What follows is a set of 11 films with (100) faces that contain arsenic, with the surface energy, minimum direct gap and ionisation energy of each worked out by calculation with PBEsol in GPAW 26.7.0.

```
crystal	crystal structure	film	surface energy (J/m²)	minimum direct gap (eV)	ionisation energy (eV)
CuAgAs2S2(100)	Pmn2_1	5.7 Å	0.4	1.057	5.011
In2BAsP2(100)	I-4m2	3.8 Å	0.5	0.257	4.350
Ga3Sb2As(100)	I-4m2	8.4 Å	0.6	0.449	4.591
Ga5SbAs4(100)	Imm2	8.2 Å	0.6	0.887	4.892
Zr4As4C(100)	I4/mmm	9.3 Å	0.7	0.281	4.495
Al2BAsP2(100)	I-4m2	3.6 Å	0.7	1.488	5.033
In3AsP2(100)	I-4m2	6.3 Å	0.7	0.967	5.070
In3AsN2(100)	Imm2	7.5 Å	0.8	0.778	5.036
Ca4SbAsO(100)	I4mm	9.1 Å	0.8	0.348	2.780
Al3AsP2(100)	Imm2	5.9 Å	1.0	0.504	5.514
Ga4InAs5(100)	I-4	4.6 Å	1.0	0.484	4.740
```

Al2BAsP2(100) has the largest minimum direct gap in the table, 1.488 eV, and In2BAsP2(100) the smallest minimum direct gap, 0.257 eV. A higher ionisation energy tends to go with a larger minimum direct gap in this table. One pair that breaks the pattern is Al3AsP2(100) and CuAgAs2S2(100). Although Al3AsP2(100) has a higher ionisation energy (5.514 eV, compared with 5.011 eV for CuAgAs2S2(100)), its minimum direct gap is smaller (0.504 eV, compared with 1.057 eV). Another pair that goes against the trend is In3AsP2(100) and Al2BAsP2(100). Although In3AsP2(100) has a higher ionisation energy (5.070 eV, against 5.033 eV for Al2BAsP2(100)), its minimum direct gap is smaller: 0.967 eV as opposed to 1.488 eV. A similar ionisation energy need not mean a similar minimum direct gap. Al2BAsP2(100) and In3AsP2(100) are all but level on ionisation energy, at 5.033 eV and 5.070 eV, but their minimum direct gap comes to 1.488 eV and 0.967 eV respectively.